## Calculated density and volume per atom for crystals that contain thallium

Below you find the density and volume per atom of 19 crystals that contain thallium. None of these values were measured. They were calculated with PBEsol in SIESTA 5.4.2. One column is different from the others. The mean atomic mass comes from the formula, not from the calculations. Not every crystal here has been made. Some exist only on paper, and calculations of this kind cannot tell us which ones can be.

| crystal | density (g/cm³) | volume per atom (Å³) | mean atomic mass (u) |
|---|---|---|---|
| GaTlAsP (Pmm2) | 6.254 | 25.22 | 95 |
| TlBiS2 (R-3m) | 7.509 | 26.40 | 119 |
| TlGeN2 (P6_3/mmc) | 7.484 | 16.92 | 76 |
| AlTlCO (P6_3mc) | 7.930 | 13.58 | 65 |
| Na2TlBC2 (P-6m2) | 5.106 | 15.46 | 48 |
| Al5Tl2 (C2/m) | 6.184 | 20.85 | 78 |
| ScTlCu2O4 (P-6m2) | 6.570 | 13.91 | 55 |
| InTlAs2 (P-4m2) | 6.570 | 29.64 | 117 |
| Li3TlTe3 (Pm-3m) | 4.759 | 30.31 | 87 |
| Sc3TlC (Pm-3m) | 6.358 | 18.35 | 70 |
| NbTl3Se4 (I-43m) | 7.086 | 29.93 | 128 |
| TlPd5Se (P4/mmm) | 11.629 | 16.63 | 116 |
| TaTl3Se4 (I-43m) | 7.663 | 30.06 | 139 |
| LiTlGe (P6_3mc) | 7.105 | 22.12 | 95 |
| LiTl (CsCl type) | 8.665 | 20.25 | 106 |
| MgTlGe (P6_3mc) | 6.644 | 25.10 | 100 |
| TlSbTe2 (R-3m) | 7.289 | 33.11 | 145 |
| TlPb3 (Fm-3m) | 11.241 | 30.50 | 206 |
| TlSbS2 (R-3m) | 6.393 | 25.34 | 98 |

A pattern appears when we sort by mean atomic mass. As the mean atomic mass becomes higher, the volume per atom mostly becomes larger. Some crystals may break the pattern. Take TlPd5Se and Li3TlTe3 as a counterexample. Their mean atomic mass values are 116 u and 87 u. Their volume per atom values are 16.63 Å³ and 30.31 Å³. So TlPd5Se has the higher mean atomic mass, but its volume per atom is smaller. The mean atomic mass hardly differs between InTlAs2 (117 u) and TlPd5Se (116 u). The volume per atom differs clearly: 29.64 Å³ for InTlAs2, 16.63 Å³ for TlPd5Se. Now split the table into two groups. 3 crystals contain carbon. Their mean volume per atom is 15.80 Å³. The remaining crystals have a mean volume per atom of 24.77 Å³.